Table entries give the maximum zone-centre phonon frequency without LO shift, phonon-limited resistivity at 300 K and density of states near the Fermi level for 7 crystals of space group P-6m2. These values come from PBEsol calculations carried out in the unnamed code.

| crystal | max. phonon at Γ, no LO shift (cm⁻¹) | resistivity from phonons at 300 K (μΩ cm) | DOS within 0.2 eV of the Fermi level (states/eV per atom) |
|---|---|---|---|
| In2Ni3Sn | 252.7 | 9.7 | 0.51 |
| TaRuGe | 278.1 | 25.2 | 0.49 |
| W2P3 | 549.3 | 32.1 | 0.24 |
| NbMoSiC | 615.8 | 38.3 | 0.46 |
| ZrTaAlC | 633.8 | 34.8 | 0.37 |
| ZrTaNb2N4 | 656.4 | 24.1 | 0.22 |
| ZrTiN2 | 680.2 | 15.7 | 0.27 |

The density of states near the Fermi level ranges from 0.22 states/eV per atom for ZrTaNb2N4 to 0.51 states/eV per atom for In2Ni3Sn. In general, the density of states near the Fermi level falls as the maximum zone-centre phonon frequency without LO shift rises, though not in every case. The tendency does not hold for ZrTaAlC and W2P3. Of the two, ZrTaAlC has the higher maximum zone-centre phonon frequency without LO shift, at 633.8 cm⁻¹ compared with 549.3 cm⁻¹. Its density of states near the Fermi level, however, is higher: 0.37 states/eV per atom compared with 0.24 states/eV per atom.